Density of states near the Fermi level and net spin moment per atom in crystals of space group Fm-3m

This table gives calculated values of the density of states near the Fermi level and net spin moment per atom for 13 crystals of space group Fm-3m. The calculations were carried out with PBEsol in SIESTA.

| crystal | DOS within 0.2 eV of the Fermi level (states/eV per atom) | net moment per atom (μB) |
|---|---|---|
| ZnRePb2O6 | 0.384 | 0.00 |
| La2ScFeSe6 | 0.527 | 0.09 |
| Co3Pd | 1.081 | 1.41 |
| Sr2FeCuO6 | 0.461 | 0.37 |
| FeNi6Pt | 1.126 | 0.87 |
| Cs2LiMnF6 | 0.473 | 0.40 |
| Ca2ZrRuO6 | 0.277 | 0.20 |
| Au7Mo | 0.528 | 0.43 |
| Sr2CrFeSe6 | 0.911 | 0.64 |
| K2LiMnF6 | 0.436 | 0.40 |
| ZrRuPb2O6 | 0.302 | 0.20 |
| Mn3Ga | 1.312 | 0.76 |
| La2AlFeSe6 | 0.629 | 0.26 |

The values of net spin moment per atom span the interval between ZnRePb2O6, at 0.00 μB, and Co3Pd, at 1.41 μB. A higher density of states near the Fermi level usually goes together with a larger net spin moment per atom in this table.

Not every pair follows this rule. With 0.527 states/eV per atom against 0.436 states/eV per atom, La2ScFeSe6 has a higher density of states near the Fermi level than K2LiMnF6, but its net spin moment per atom is smaller: 0.09 μB compared with 0.40 μB. Grouping the table shows a difference in net spin moment per atom: a mean of 0.19 μB for the 4 crystals that contain oxygen, and 0.58 μB for the rest.